Computed volume per atom, density and band gap of crystals that contain gallium

We calculate the volume per atom, density and band gap of 17 crystals that contain gallium with HSE06 in the unnamed code and collect the values in the table below. The mean atomic mass is not a result of the calculations but follows from the formula. Calculations of this kind do not show whether all of these crystals can be made, and some of them exist only on paper.

| crystal | structure | mean atomic mass (u) | volume per atom (Å³) | density (g/cm³) | band gap (eV) |
|---|---|---|---|---|---|
| Ga3Cu2 | P-3m1 | 67.3 | 15.4 | 7.24 | 0.0 |
| GaN | wurtzite | 41.9 | 11.4 | 6.11 | 3.2 |
| AlGaAg2O4 | P-3m1 | 47.1 | 11.5 | 6.78 | 2.2 |
| Al5GaIn2Sb4As4 | P1 | 76.3 | 28.0 | 4.53 | 0.7 |
| Ti2GaMo | P4/mmm | 65.4 | 15.7 | 6.90 | 0.0 |
| Na2GaInS4 | I-4 | 44.8 | 25.0 | 2.98 | 3.4 |
| Ga2Ru | Fddd | 80.2 | 13.9 | 9.55 | 0.6 |
| Ga3In5Sb8 | I-4m2 | 109.8 | 32.5 | 5.61 | 0.3 |
| GaP | zinc blende | 50.3 | 20.4 | 4.10 | 2.3 |
| AlGa2Ag3O6 | C2/m | 48.8 | 11.7 | 6.93 | 2.3 |
| GaAgTe2 | I-42d | 108.2 | 30.9 | 5.82 | 1.2 |
| SrAlGaS4 | P4/nbm | 44.7 | 23.9 | 3.11 | 3.7 |
| Ga3As2N | I-4m2 | 62.2 | 18.4 | 5.61 | 0.2 |
| Ba3GaO5 | I4/mcm | 62.4 | 17.1 | 6.05 | 0.0 |
| Ga2Ru | P4/mmm | 80.2 | 16.7 | 7.98 | 0.0 |
| GaCu7 | Fm-3m | 64.3 | 12.3 | 8.69 | 0.0 |
| GaAlAs2 | I-42d | 61.6 | 22.9 | 4.46 | 2.1 |

The table shows a tendency for the band gap to decrease as the mean atomic mass increases. Compare GaAgTe2 with Ba3GaO5: GaAgTe2 has the higher mean atomic mass (108.2 u versus 62.4 u) but the larger band gap (1.2 eV versus 0.0 eV). Nearly equal mean atomic masses, 62.4 u for Ba3GaO5 and 61.6 u for GaAlAs2, come with band gaps that differ clearly, 0.0 eV and 2.1 eV.